### Calculated volume per atom, bulk modulus and formation energy of crystals that contain phosphorus

Listed here are 9 crystals that contain phosphorus together with their volume per atom, bulk modulus and formation energy, as calculated in UPET 0.3.1 at the PET-OMat-S level.

```
crystal,structure,volume per atom (Å³),bulk modulus (GPa),formation energy (eV/atom)
In2AsP,P3m1,28.035,51.76,-0.22
In4SbAs2P,Cmmm,24.356,56.26,0.00
Al2In2SbP3,Amm2,25.627,59.46,-0.29
Al5Sb2As2P,Cm,25.404,61.11,-0.34
Al4As3P,I-42m,22.835,70.79,-0.52
GaAlP2,P-4m2,20.873,78.04,-0.52
TaNb2WP4,Amm2,15.678,196.61,-0.82
TaNb3P3N,Pm,14.901,207.39,-0.86
TaW2MoP4,Amm2,14.908,213.04,-0.60
```

Crystals with a higher bulk modulus generally have a smaller volume per atom, though not without exception. The tendency does not hold for Al2In2SbP3 and In4SbAs2P. Although Al2In2SbP3 has a higher bulk modulus (59.46 GPa, against 56.26 GPa for In4SbAs2P), its volume per atom of 25.627 Å³ is larger than the 24.356 Å³ of In4SbAs2P. Averaged over the 3 crystals that contain tantalum, the bulk modulus is 205.68 GPa, compared with 62.90 GPa for the others.

Not all of these crystals need be possible to make. Calculations like these do not decide that, and some exist only on paper.